For 9 crystals of space group R3m, the formation energy and Fermi velocity were calculated with LDA using VASP. The results are collected in the following table. The column for mean atomic mass is computed from the formula of each crystal and is independent of the method used.

```
crystal  mean atomic mass (u)  formation energy (eV/atom)  mean Fermi velocity (×10⁵ m/s)
SiPbBi2                   163                        0.28                            7.64
GePbBi2                   174                        0.19                            8.71
NiSnSb2                   105                        0.11                            5.81
SnPbBi2                   186                        0.10                            9.94
ZnFeTe2                    94                        0.07                            1.78
PdPtS2                     91                       -0.34                            6.12
TaWCN                      98                       -0.54                            6.69
TiMoN                      53                       -1.07                            3.75
ZrNbSiN                    57                       -1.09                            4.24
```

- The highest Fermi velocity in the table belongs to SnPbBi2 (9.94 ×10⁵ m/s), the lowest to ZnFeTe2 (1.78 ×10⁵ m/s).
- Crystals with a higher Fermi velocity tend to have a higher mean atomic mass as well, although the relation is not strict.
- The tendency does not hold for ZrNbSiN and ZnFeTe2: with 4.24 ×10⁵ m/s the Fermi velocity of ZrNbSiN is higher than the 1.78 ×10⁵ m/s of ZnFeTe2, while the mean atomic mass of ZrNbSiN, 57 u, is lower than that of ZnFeTe2, 94 u.
- The sequence SiPbBi2 7.64 ×10⁵ m/s, GePbBi2 8.71 ×10⁵ m/s, SnPbBi2 9.94 ×10⁵ m/s replaces one element by the next heavier member of its group, and the Fermi velocity increases at every step.
- Among the crystals in the table, 3 contain bismuth. Their mean Fermi velocity is 8.76 ×10⁵ m/s, while that of the rest is 4.73 ×10⁵ m/s.